Values of effective electron mass and band gap for crystals of three elements

This table covers 11 crystals of three elements. For each crystal it gives effective electron mass and band gap, as calculated with LDA in VASP 6.6.1. Before these calculations, all structures were relaxed with PBE.

| crystal | structure | electron mass (mₑ) | band gap (eV) |
|---|---|---|---|
| ZnCd4Se5 | Imm2 | 0.035 | 0.3 |
| Ge2SnN4 | Cc | 0.132 | 0.6 |
| PbAs2S4 | Pnma | 0.249 | 0.7 |
| Al2AsP | R3m | 0.320 | 1.3 |
| ScInN2 | R-3m | 0.386 | 0.9 |
| MgSiO3 | R3c | 0.434 | 4.9 |
| SnCO4 | P2_1 | 0.475 | 1.5 |
| MgHfO3 | Cmce | 0.543 | 3.1 |
| KAu2Br3 | Cmcm | 0.840 | 2.3 |
| Si3SnO8 | Fmm2 | 0.861 | 3.2 |
| WPbO4 | I4_1/amd | 0.871 | 3.6 |

In most pairs of crystals, the one with the larger effective electron mass also has the larger band gap. Compare KAu2Br3 with MgSiO3. The effective electron mass of KAu2Br3 is larger: 0.840 mₑ against 0.434 mₑ. The band gap of KAu2Br3 is smaller: 2.3 eV against 4.9 eV. Of the crystals in the table, WPbO4 has the largest effective electron mass, at 0.871 mₑ. The smallest effective electron mass belongs to ZnCd4Se5, at 0.035 mₑ. The 5 crystals that contain oxygen have a mean effective electron mass of 0.637 mₑ. For the others the mean is 0.327 mₑ.